**Formation energy, lattice parameter c and volume per atom of crystals of space group Cc that contain arsenic**

The table covers 14 crystals of space group Cc that contain arsenic. Their formation energy, lattice parameter c and volume per atom were not measured but calculated, using PET-OMat-S as implemented in UPET 0.3.1. No calculation was needed for the mean atomic mass, which followed from the formula.

| crystal | mean atomic mass (u) | formation energy (eV/atom) | c (Å) | volume per atom (Å³) |
|---|---|---|---|---|
| CdPbAsP | 106.38 | 0.06 | 7.5406 | 29.485 |
| AlIn3As4 | 83.89 | -0.28 | 7.4319 | 27.960 |
| GaIn2As3 | 87.35 | -0.26 | 7.3802 | 27.576 |
| In3AsP2 | 80.22 | -0.23 | 7.3870 | 27.470 |
| AlTlAsP | 84.31 | -0.19 | 7.1730 | 25.642 |
| GaIn2AsP2 | 72.71 | -0.27 | 7.1651 | 25.389 |
| AlInAsP | 61.92 | -0.39 | 7.1012 | 24.761 |
| ScAlAsP | 44.46 | -0.68 | 6.9824 | 24.756 |
| Ga3AlAs4 | 66.98 | -0.36 | 7.8065 | 23.739 |
| CdAgAsS3 | 65.23 | -0.28 | 7.8659 | 23.631 |
| Ga3As2P | 65.00 | -0.36 | 6.9373 | 22.775 |
| Al3As2P | 43.63 | -0.53 | 6.9239 | 22.599 |
| Al3AsP2 | 36.30 | -0.58 | 6.8331 | 21.706 |
| ZnSiAsP | 49.84 | -0.26 | 6.6350 | 20.705 |

The largest lattice parameter c in the table belonged to CdAgAsS3 (7.8659 Å), the smallest to ZnSiAsP (6.6350 Å). A larger lattice parameter c tended to go with a higher mean atomic mass in this table. CdAgAsS3 and GaIn2As3 did not fit this. The lattice parameter c of CdAgAsS3 was larger (7.8659 Å against 7.3802 Å), but its mean atomic mass, 65.23 u, was lower than the 87.35 u of GaIn2As3. Averaged over the 10 crystals that contain phosphorus, the lattice parameter c was 7.0679 Å. For the remaining crystals the mean was 7.6211 Å.